Table of mean nearest-neighbour distance and minimum optical phonon frequency for crystals that contain nitrogen

For 8 crystals that contain nitrogen the mean nearest-neighbour distance and minimum optical phonon frequency were computed with revPBE+D3(BJ), using CP2K, and the results are listed below. The mean atomic mass column comes from the chemical formula alone, not from the calculations.

```
crystal   structure  mean atomic mass (u)  mean nearest-neighbour distance (Å)  min. optical phonon at Γ (cm⁻¹)
BN         wurtzite                  12.4                                1.554                           479.87
GaN        wurtzite                  41.9                                1.956                           169.11
ZnSiN2         P3m1                  30.4                                1.772                           165.13
ZnGeN2         P3m1                  41.5                                1.877                           121.69
ZnGeN2          R3m                  41.5                                1.878                           116.62
ZnSnN2         P3m1                  53.0                                2.045                            92.62
In2AsN        P-4m2                  79.6                                2.338                            62.42
Al2InP2N       P3m1                  40.8                                2.230                            54.37
```

At the top end of the minimum optical phonon frequency column sits BN with 479.87 cm⁻¹. At the bottom end sits Al2InP2N with 54.37 cm⁻¹. The mean nearest-neighbour distance and the minimum optical phonon frequency broadly run in opposite directions here. A larger mean nearest-neighbour distance usually means a lower minimum optical phonon frequency, though not in every case. An example that does not fit is GaN against ZnGeN2 (P3m1): 1.956 Å against 1.877 Å in mean nearest-neighbour distance, but 169.11 cm⁻¹ against 121.69 cm⁻¹ in minimum optical phonon frequency, so the minimum optical phonon frequency of GaN is higher. Going down the group in the series ZnSiN2 165.13 cm⁻¹, ZnGeN2 (P3m1) 121.69 cm⁻¹, ZnSnN2 92.62 cm⁻¹, the minimum optical phonon frequency falls at every step.